Calculated band gap, lattice parameter a and density of crystals of space group P-4m2 that contain nitrogen

This table summarizes band gap, lattice parameter a and density of 7 crystals of space group P-4m2 that contain nitrogen, as computed at the optB88-vdW level with CP2K.

```
crystal  band gap (eV)  a (Å)  density (g/cm³)
YGaN2              0.4  3.512              5.2
InAlN2             1.0  3.318              5.4
Pt2BrN             0.0  3.155             11.7
In2AsN             0.0  3.969              5.9
Pt2NCl             0.0  3.069             11.5
AlBN2              3.3  2.814              3.3
InBN2              0.7  2.952              6.2
```

The data show a tendency for density to be lower where band gap is larger. An exception is InAlN2, whose band gap of 1.0 eV exceeds that of YGaN2 (0.4 eV), yet whose density (5.4 g/cm³) is higher than that of YGaN2 (5.2 g/cm³).